## Crystals of space group Cm that contain arsenic, calculated transverse speed of sound, estimated Vickers hardness, lattice parameter a and Poisson's ratio

Listed below are the transverse speed of sound, estimated Vickers hardness, lattice parameter a and Poisson's ratio of 10 crystals of space group Cm that contain arsenic. All values were obtained from calculations with SevenNet-l3i5+D3(BJ) in SevenNet 0.13.0.

```
crystal	transverse speed of sound (km/s)	estimated Vickers hardness (GPa)	a (Å)	Poisson's ratio
GaIn5Sb5As	1.546	2.0	19.779	0.3593
GaIn5Sb3As3	1.705	2.4	19.429	0.3469
GaIn5SbAs5	1.895	3.0	18.907	0.3306
GaIn5As6	2.014	3.4	18.648	0.3240
Al2GaInSbAs3	2.287	3.7	13.907	0.3205
AlGa2InSbAs3	2.180	3.6	13.885	0.3184
AlGa4As4P	2.535	4.6	13.198	0.3078
AlIn4As4P	2.234	3.8	14.014	0.3075
Al3Ga5As4P4	2.885	5.2	17.084	0.3031
Al3In5As4P4	2.576	4.5	17.960	0.2910
```

As a rule, the crystals with the higher estimated Vickers hardness are those with the smaller lattice parameter a. This does not hold for Al3Ga5As4P4 and AlGa2InSbAs3. The estimated Vickers hardness of Al3Ga5As4P4 is higher (5.2 GPa against 3.6 GPa), but its lattice parameter a is larger (17.084 Å against 13.885 Å). Of the crystals listed, GaIn5Sb5As has the largest lattice parameter a, at 19.779 Å, and AlGa4As4P the smallest, at 13.198 Å. A mean lattice parameter a of 15.008 Å is found for the 6 crystals that contain aluminium, compared with 19.191 Å for the rest.